**Crystals with the half-Heusler structure: volume per atom, elastic constant C11, elastic constant C12 and Young's modulus**

The table lists volume per atom, elastic constant C11, elastic constant C12 and Young's modulus for 9 crystals with the half-Heusler structure. All values were calculated with LDA in GPAW.

```json
[
  {"crystal": "ScRhSe", "volume per atom (Å³)": 17.7, "C11 (GPa)": 180.5, "C12 (GPa)": 113.78, "Young's modulus (GPa)": 112.27},
  {"crystal": "ScPtSb", "volume per atom (Å³)": 20.4, "C11 (GPa)": 199.2, "C12 (GPa)": 100.26, "Young's modulus (GPa)": 158.64},
  {"crystal": "HfPtSi", "volume per atom (Å³)": 18.0, "C11 (GPa)": 255.5, "C12 (GPa)": 147.43, "Young's modulus (GPa)": 192.97},
  {"crystal": "ScNiSb", "volume per atom (Å³)": 17.6, "C11 (GPa)": 236.3, "C12 (GPa)": 69.57, "Young's modulus (GPa)": 194.27},
  {"crystal": "ScPdSb", "volume per atom (Å³)": 20.1, "C11 (GPa)": 176.7, "C12 (GPa)": 92.27, "Young's modulus (GPa)": 140.88},
  {"crystal": "MgAgSn", "volume per atom (Å³)": 21.5, "C11 (GPa)": 98.8, "C12 (GPa)": 58.05, "Young's modulus (GPa)": 71.37},
  {"crystal": "LiAlSn", "volume per atom (Å³)": 21.0, "C11 (GPa)": 86.5, "C12 (GPa)": 33.21, "Young's modulus (GPa)": 85.98},
  {"crystal": "ZrAlAu", "volume per atom (Å³)": 19.9, "C11 (GPa)": 203.6, "C12 (GPa)": 102.98, "Young's modulus (GPa)": 158.62},
  {"crystal": "LiHgP", "volume per atom (Å³)": 18.1, "C11 (GPa)": 105.3, "C12 (GPa)": 46.00, "Young's modulus (GPa)": 93.38}
]
```

Volume per atom ranges from 17.6 Å³ for ScNiSb up to 21.5 Å³ for MgAgSn. On the whole, volume per atom runs against elastic constant C11: where the elastic constant C11 is higher, the volume per atom tends to be smaller. Compare ScPtSb with LiHgP. ScPtSb has the higher elastic constant C11, 199.2 GPa against 105.3 GPa, and still its volume per atom of 20.4 Å³ is larger than the 18.1 Å³ of LiHgP. In ScNiSb 17.6 Å³, ScPdSb 20.1 Å³, ScPtSb 20.4 Å³, only one element changes, going down a group, and the volume per atom increases every time.